We calculated the maximum zone-centre phonon frequency without LO shift, volume per atom, minimum optical phonon frequency and formation energy of 8 crystals that contain silicon. The method was PBEsol, and the runs were done in the unnamed code.

| crystal | structure | max. phonon at Γ, no LO shift (cm⁻¹) | volume per atom (Å³) | min. optical phonon at Γ (cm⁻¹) | formation energy (eV/atom) |
|---|---|---|---|---|---|
| HfSi5C6 | P3m1 | 899.5 | 11.1 | -26 | -0.1577 |
| Si3Ge3Sn2C2 | R3m | 707.8 | 19.0 | 34 | 0.4705 |
| HfSiC2 | P6_3mc | 835.0 | 13.0 | 46 | -0.0487 |
| SiGe | wurtzite | 403.6 | 21.2 | 68 | 0.0279 |
| NiPtSi2 | Pmc2_1 | 409.0 | 13.3 | 79 | -0.6639 |
| Mg2SiGeN4 | Pc | 874.1 | 11.2 | 168 | -0.9683 |
| PtWSi | half-Heusler | 255.3 | 16.9 | 177 | 0.2726 |
| VMoSi4 | C2/m | 423.4 | 12.9 | 230 | -0.5651 |

Now compare the volume per atom with the formation energy. Crystals whose volume per atom is larger mostly have a higher formation energy too. This is a tendency, not a strict rule. Compare NiPtSi2 with HfSi5C6. The volume per atom is 13.3 Å³ for NiPtSi2 and 11.1 Å³ for HfSi5C6. The formation energy is -0.6639 eV/atom for NiPtSi2 and -0.1577 eV/atom for HfSi5C6. So here the trend breaks, since the formation energy of NiPtSi2 is lower. Compare HfSi5C6 and Mg2SiGeN4. Their volume per atom is nearly the same, 11.1 Å³ and 11.2 Å³. Their formation energy is clearly different, -0.1577 eV/atom and -0.9683 eV/atom. Here is how to read a minus sign in this table. It marks an imaginary phonon frequency. An imaginary frequency means the structure is not stable in this form.